The table lists maximum atomic spin moment and density of states near the Fermi level for 9 films with (111) faces, calculated with PBEsol in VASP. All structures were first relaxed with PBE and then used as input.

| crystal | crystal structure | film | max. spin moment of an atom (μB) | DOS within 0.2 eV of the Fermi level (states/eV per atom) |
|---|---|---|---|---|
| Ta9Fe2(111) | – | 10 Å, Fe at the surface | 1.63 | 1.447 |
| Fe(111) | bcc | 8.2 Å | 2.83 | 1.106 |
| Fe3Ge(111) | Cu3Au type | 10.5 Å | 2.32 | 0.643 |
| MnPt3(111) | Cu3Au type | 11.3 Å | 3.96 | 0.925 |
| MnBe3B2(111) | – | 11 Å, Mn at the surface | 2.89 | 0.549 |
| Fe3Pd(111) | Cu3Au type | 8.6 Å | 2.85 | 1.229 |
| Nb2Co3Ir3(111) | – | 9 Å, Co at the surface | 1.27 | 1.130 |
| Ni6PtGe(111) | – | 8 Å, Ge at the surface | 0.48 | 1.585 |
| Ti3Ag(111) | Cu3Au type | 7.1 Å | 0.22 | 1.724 |

A higher density of states near the Fermi level mostly goes with a smaller maximum atomic spin moment in this table. The tendency does not hold for Fe3Pd(111) compared with Fe3Ge(111). With density of states near the Fermi level values of 1.229 states/eV per atom and 0.643 states/eV per atom, their maximum atomic spin moments are 2.85 μB and 2.32 μB, so the maximum atomic spin moment of Fe3Pd(111) is larger.